Lattice parameter a, density and Debye temperature of crystals of space group I-42d that contain carbon

The table collects PBEsol results from Quantum ESPRESSO 7.5 for the lattice parameter a, density and Debye temperature of 6 crystals of space group I-42d that contain carbon.

```json
[
  {"crystal": "Al2TeC", "a (Å)": 5.447, "density (g/cm³)": 4.344, "elastic Debye temperature (K)": 436.99},
  {"crystal": "Al2CS", "a (Å)": 5.009, "density (g/cm³)": 2.681, "elastic Debye temperature (K)": 668.64},
  {"crystal": "B2TeC", "a (Å)": 4.562, "density (g/cm³)": 5.902, "elastic Debye temperature (K)": 720.78},
  {"crystal": "B2SeC", "a (Å)": 4.298, "density (g/cm³)": 4.814, "elastic Debye temperature (K)": 949.34},
  {"crystal": "CO2", "a (Å)": 3.922, "density (g/cm³)": 3.197, "elastic Debye temperature (K)": 1049.05},
  {"crystal": "B2CS", "a (Å)": 4.129, "density (g/cm³)": 3.129, "elastic Debye temperature (K)": 1324.62}
]
```

The lattice parameter a and the Debye temperature run in opposite directions, with a larger lattice parameter a generally going with a lower Debye temperature. Compared with CO2, B2CS has a larger lattice parameter a (4.129 Å against 3.922 Å) but a higher Debye temperature (1324.62 K against 1049.05 K), contrary to the trend. The mean Debye temperature is 998.25 K among the 3 crystals that contain boron and 718.23 K among the others. The Debye temperature ranges from 436.99 K for Al2TeC to 1324.62 K for B2CS.